Computed density and volume per atom for crystals that contain nickel

The table below collects the density and volume per atom for 13 crystals that contain nickel, computed with r2SCAN in VASP. Unlike the other columns, the mean atomic mass follows from the formula alone.

| crystal | structure | density (g/cm³) | volume per atom (Å³) | mean atomic mass (u) |
|---|---|---|---|---|
| MgNi4Ge | P-6m2 | 7.79 | 11.78 | 55 |
| NiPdPtSi6 | Imm2 | 6.50 | 15.00 | 59 |
| Nb2CoNi2Si4 | P3m1 | 6.05 | 14.47 | 53 |
| Nb7Ni6 | R-3m | 8.84 | 14.48 | 77 |
| CoNi | WC type | 9.22 | 10.59 | 59 |
| Ni2Si | antifluorite | 6.63 | 12.15 | 48 |
| Ni3AuSn4 | Pmma | 9.55 | 18.43 | 106 |
| Al4Ni3Rh | Im-3m | 6.58 | 12.21 | 48 |
| Al5CoNi3Cu | P4mm | 6.05 | 11.89 | 43 |
| Cs2NiF6 | Fm-3m | 4.17 | 19.42 | 49 |
| Mn2Ni5Pt | P4/mmm | 10.44 | 11.90 | 75 |
| Sc2Ni2Sn | P4/mbm | 6.40 | 16.91 | 65 |
| Ni4Pt3SiGe3 | P3m1 | 11.30 | 14.24 | 97 |

On the whole, density and mean atomic mass go up together, in the sense that crystals whose density is higher mostly have a higher mean atomic mass. One exception is MgNi4Ge against Sc2Ni2Sn: MgNi4Ge has the higher density (7.79 g/cm³ against 6.40 g/cm³), yet its mean atomic mass is lower, 55 u against 65 u. The heavier atoms of Sc2Ni2Sn would push its density up, but they take up more room, 16.91 Å³ per atom against 11.78 Å³ for MgNi4Ge. Density is mean atomic mass over volume per atom, so Sc2Ni2Sn ends up less dense. The 3 crystals that contain platinum have a mean density of 9.41 g/cm³, and the rest a mean of 7.13 g/cm³. Of all the crystals here, Ni4Pt3SiGe3 gives the highest density, 11.30 g/cm³, and Cs2NiF6 the lowest density, 4.17 g/cm³.